Below are 9 films with (0001) faces with their density of states near the Fermi level and work function. All values are calculated, with PBEsol in GPAW.

| crystal | crystal structure | film | DOS within 0.2 eV of the Fermi level (states/eV per atom) | work function (eV) |
|---|---|---|---|---|
| Ni(0001) | hcp | 18.1 Å | 1.963 | 5.25 |
| Mg9Cd6Sn5(0001) | – | 13 Å, Cd at the surface | 0.336 | 4.00 |
| Ta3Nb2Mo10(0001) | – | 14 Å, Nb at the surface | 0.650 | 3.57 |
| Fe3Sn(0001) | – | 8 Å, Sn at the surface | 0.743 | 4.64 |
| Te5Se2(0001) | – | 14 Å, Se at the surface | 0.376 | 5.01 |
| W2Mo5(0001) | R-3m | 19.0 Å | 0.711 | 4.05 |
| CoNiRu(0001) | – | 12 Å, Ru at the surface | 1.347 | 5.29 |
| BaMo3Te3(0001) | – | 11 Å, Ba at the surface | 0.595 | 3.35 |
| Li2AgP(0001) | P6_3/mmc | 15.2 Å | 0.080 | 2.00 |

Where the density of states near the Fermi level is higher, the work function tends to be larger too. I note Ta3Nb2Mo10(0001) and Te5Se2(0001) as one departure from the rule. The density of states near the Fermi level of Ta3Nb2Mo10(0001) (0.650 states/eV per atom) is higher than that of Te5Se2(0001) (0.376 states/eV per atom), and still its work function, 3.57 eV, is smaller than 5.01 eV.